For 6 films that contain arsenic I calculated the surface energy and band gap with PBEsol, using VASP 6.6.1, and collected the results below.

```
crystal        crystal structure    film  surface energy (J/m²)  band gap (eV)
GaInAsP(010)                  Cm   4.1 Å                  0.531            1.6
BaZnAsF(100)              P4/nmm   6.3 Å                  0.681            0.6
Al5As2P3(010)               Imm2   9.8 Å                  0.835            0.9
KMnFeAs2(110)               Cmme   9.7 Å                  1.054            0.0
BaCr2As2(101)             I4/mmm  11.5 Å                  1.095            0.0
TaAs2(100)                  C2/m  12.2 Å                  1.732            0.0
```

As a rule, though with exceptions, the band gap is smaller where the surface energy is higher. This does not hold for Al5As2P3(010) and BaZnAsF(100), though: the surface energy of Al5As2P3(010) is higher (0.835 J/m² compared with 0.681 J/m²), yet its band gap is larger than that of BaZnAsF(100) (0.9 eV compared with 0.6 eV).